# Density, mean nearest-neighbour distance and band gap for crystals of three elements

The density, mean nearest-neighbour distance and band gap given here for 8 crystals of three elements come from PBE+D3(BJ) calculations in SIESTA.

| crystal | density (g/cm³) | mean nearest-neighbour distance (Å) | band gap (eV) |
|---|---|---|---|
| Ga3Sb2As (Imm2) | 5.369 | 2.545 | 0.0 |
| MgSnN2 (P3m1) | 4.909 | 2.067 | 0.0 |
| Zn4CdSe5 (I-4m2) | 5.250 | 2.493 | 1.2 |
| MgZn3O4 (Amm2) | 4.678 | 1.958 | 1.5 |
| ZnGa2Se4 (I-4) | 5.099 | 2.460 | 1.5 |
| CsRbH2 (R-3m) | 3.147 | 3.047 | 2.5 |
| RbK5I6 (C2/m) | 3.305 | 3.483 | 4.1 |
| NaLiBr2 (P4/mmm) | 3.420 | 2.845 | 4.6 |

As a rule, the band gap is smaller where the density is higher. The tendency fails for NaLiBr2 compared with CsRbH2: density 3.420 g/cm³ against 3.147 g/cm³, yet band gap 4.6 eV against 2.5 eV, so its band gap is larger despite its higher density.